A table of minimum optical phonon frequency and isotopically pure lattice thermal conductivity at 300 K for crystals of space group I-4m2

We calculated the minimum optical phonon frequency and isotopically pure lattice thermal conductivity at 300 K of 14 crystals of space group I-4m2 with r2SCAN in the unnamed plane-wave code and list the results below.

```
crystal      min. optical phonon at Γ (cm⁻¹)  lattice thermal conductivity at 300 K, single isotopes (W/(m K))
Al2In3P5                                  59                                                             27.48
AlGa4Sb5                                  47                                                             31.84
GaIn2Bi3                                  26                                                              5.26
MgZn4S5                                   64                                                             18.28
GaIn2N3                                  105                                                             73.19
Ga3In2N5                                  87                                                             84.05
Mg2Zn2CdTe5                               34                                                              6.61
AlGa4P5                                   81                                                             52.38
Mg2Zn2CdS5                                53                                                             10.67
Al2In3Sb5                                 37                                                             11.61
MgZn4O5                                   89                                                             34.21
Al2In3N5                                  88                                                             58.54
Al3Ga2P5                                  84                                                             42.84
Ga3In2P5                                  60                                                             47.94
```

The minimum optical phonon frequency ranges from 26 cm⁻¹ for GaIn2Bi3 to 105 cm⁻¹ for GaIn2N3. Crystals with a higher minimum optical phonon frequency tend to have a higher isotopically pure lattice thermal conductivity at 300 K as well. One departure from this trend concerns MgZn4O5 and AlGa4P5. Although the minimum optical phonon frequency of MgZn4O5 is higher (89 cm⁻¹ versus 81 cm⁻¹), its isotopically pure lattice thermal conductivity at 300 K is lower (34.21 W/(m K) versus 52.38 W/(m K)). A further exception is MgZn4S5, which has a higher minimum optical phonon frequency than AlGa4Sb5 (64 cm⁻¹ against 47 cm⁻¹) but a lower isotopically pure lattice thermal conductivity at 300 K (18.28 W/(m K) against 31.84 W/(m K)). Averaged over the 3 crystals that contain nitrogen, the minimum optical phonon frequency is 93 cm⁻¹, against 58 cm⁻¹ for the rest.